## Properties of crystals that contain scandium: formation energy and shear modulus

Listed here are 11 crystals that contain scandium with their formation energy and shear modulus. The values were calculated with PET-OMAD-S, using UPET 0.3.1.

| crystal | structure | formation energy (eV/atom) | shear modulus (GPa) |
|---|---|---|---|
| ScTaAl2As2 | F222 | -0.46 | 73.9 |
| Sc2Zn2CdPd | Amm2 | -0.48 | 42.4 |
| Sc2Al3Ga | R-3m | -0.52 | 60.9 |
| ScAlGa | Imma | -0.54 | 59.7 |
| Sc2Ge | P6_3/mmc | -0.68 | 43.4 |
| Sc2GaBiN4 | C2/m | -0.76 | 87.3 |
| Sc2Al3In3N8 | Cmm2 | -0.93 | 59.1 |
| ScAlN2 | C2/m | -1.63 | 81.9 |
| LaSc2N3 | P-3m1 | -1.65 | 77.3 |
| YScN2 | C2/m | -1.93 | 131.6 |
| ScZr3N4 | Pm-3m | -2.04 | 155.2 |

Of the crystals listed, ScTaAl2As2 has the highest formation energy, at -0.46 eV/atom, and ScZr3N4 the lowest, at -2.04 eV/atom. As a rule, though not without exceptions, the crystals whose formation energy is higher have the lower shear modulus. Compared with Sc2Ge, ScTaAl2As2 has the higher formation energy (-0.46 eV/atom against -0.68 eV/atom) and yet the higher shear modulus (73.9 GPa against 43.4 GPa).